Table of minimum direct gaps for crystals that contain chlorine

This table holds calculated values of the minimum direct gaps for 18 crystals that contain chlorine. The calculations were done in VASP 6.6.1 at the HSE06 level. The crystal structures used here had been relaxed beforehand with PBE+D3(BJ). Unlike the other columns, the mean atomic mass needs no calculation of the crystal. The formula fixes it.

\begin{tabular}{lrrr}
\hline
crystal & structure & mean atomic mass (u) & minimum direct gap (eV) \\
\hline
TiCl4 & P2/c & 37.9 & 3.767 \\
AsCl5 & P2\_1/c & 42.0 & 2.864 \\
VInN2Cl2 & Cm & 44.1 & 2.830 \\
SeCl4 & P2\_12\_12\_1 & 44.2 & 3.219 \\
NbCl5 & P2\_1/c & 45.0 & 3.319 \\
GaCuCl4 & Cmmm & 45.8 & 1.462 \\
GaCuCl4 & P2/m & 45.8 & 2.324 \\
CuCl & P4\_2/ncm & 49.5 & 3.695 \\
SnCl4 & P2/c & 52.1 & 3.615 \\
ScVAs2Cl2 & Pm & 52.8 & 1.082 \\
InClO & Pmmn & 55.4 & 4.119 \\
Zr2Br3Cl5 & P1 & 59.9 & 4.236 \\
HfCl4 & P2/c & 64.1 & 5.271 \\
BaCl2 & Pnma & 69.4 & 6.350 \\
YTaBr7Cl & P1 & 86.5 & 2.451 \\
CuTe2Cl & P2\_1/c & 88.5 & 1.353 \\
Ir2Br5Cl & Amm2 & 102.4 & 2.496 \\
Bi2PICl2 & Pmn2\_1 & 107.8 & 1.610 \\
\hline
\end{tabular}

Knowing the mean atomic mass of a crystal here tells us little about its minimum direct gap.